## Crystals of space group R-3m compared by effective hole mass and refractive index

Below are 10 crystals of space group R-3m with their effective hole mass and refractive index, all computed at the LDA level using VASP.

<table>
<tr><th>crystal</th><th>hole mass (mₑ)</th><th>long-wavelength refractive index</th></tr>
<tr><td>NaLaO2</td><td>1.2</td><td>2.0</td></tr>
<tr><td>LiICl2</td><td>1.2</td><td>1.8</td></tr>
<tr><td>AlAuO2</td><td>0.4</td><td>3.0</td></tr>
<tr><td>CsYTe2</td><td>0.3</td><td>2.7</td></tr>
<tr><td>LiAlO2</td><td>1.7</td><td>1.7</td></tr>
<tr><td>RbYTe2</td><td>0.3</td><td>2.7</td></tr>
<tr><td>SrCaO2</td><td>0.8</td><td>2.0</td></tr>
<tr><td>AlCuO2</td><td>2.2</td><td>2.4</td></tr>
<tr><td>KLaO2</td><td>1.5</td><td>1.9</td></tr>
<tr><td>Na2CdSe2O6</td><td>4.4</td><td>1.8</td></tr>
</table>

Crystals with a larger effective hole mass tend to have a lower refractive index. AlCuO2 runs against this trend: its effective hole mass is larger than that of LiICl2 (2.2 mₑ against 1.2 mₑ), yet its refractive index, at 2.4, is higher than the 1.8 of LiICl2. The highest refractive index in the table belongs to AlAuO2 (3.0), the lowest to LiAlO2 (1.7).